I calculated the maximum zone-centre phonon frequency without LO shift, density and volume per atom of 12 crystals that contain zirconium with PBE in the unnamed code and list the results in the table below. Note on the mass column: these values follow from the formulas and were not computed.

| crystal | structure | max. phonon at Γ, no LO shift (cm⁻¹) | mean atomic mass (u) | density (g/cm³) | volume per atom (Å³) |
|---|---|---|---|---|---|
| ZrW2N3 | I4/mmm | 597.9 | 83 | 12.80 | 10.8 |
| ZrPtSi | Pnma | 371.0 | 105 | 10.51 | 16.6 |
| Zr3Au | Pm-3n | 235.4 | 118 | 9.28 | 21.0 |
| ZrHfSn2O6 | P4/mmm | 737.7 | 60 | 6.95 | 14.4 |
| LiZrNbCu | Pmm2 | 457.6 | 64 | 6.36 | 16.6 |
| Zr2NbO6 | P-3m1 | 552.2 | 41 | 6.27 | 10.9 |
| Sr2ZrHfO6 | Fm-3m | 831.1 | 54 | 6.23 | 14.4 |
| CsLaZr2O6 | Amm2 | 688.8 | 55 | 6.10 | 15.0 |
| ZrHfZn2O6 | Fm-3m | 886.4 | 50 | 5.97 | 13.8 |
| SrZrAg2Se4 | Cmm2 | 227.7 | 89 | 5.69 | 25.9 |
| Ba3Zr2Te7 | I4/mmm | 185.5 | 124 | 5.43 | 37.9 |
| ZrC | R3m | 629.6 | 52 | 5.25 | 16.3 |

In general, the mean atomic mass is lower where the maximum zone-centre phonon frequency without LO shift is higher, although the trend is not strict. An exception: ZrHfSn2O6 has a higher maximum zone-centre phonon frequency without LO shift than Zr2NbO6 (737.7 cm⁻¹ against 552.2 cm⁻¹), yet its mean atomic mass of 60 u is higher than the 41 u of Zr2NbO6. I find a mean maximum zone-centre phonon frequency without LO shift of 818.4 cm⁻¹ for the 3 crystals that contain hafnium, and of 438.4 cm⁻¹ for all others. Of all entries, ZrHfZn2O6 has the highest maximum zone-centre phonon frequency without LO shift (886.4 cm⁻¹) and Ba3Zr2Te7 the lowest (185.5 cm⁻¹).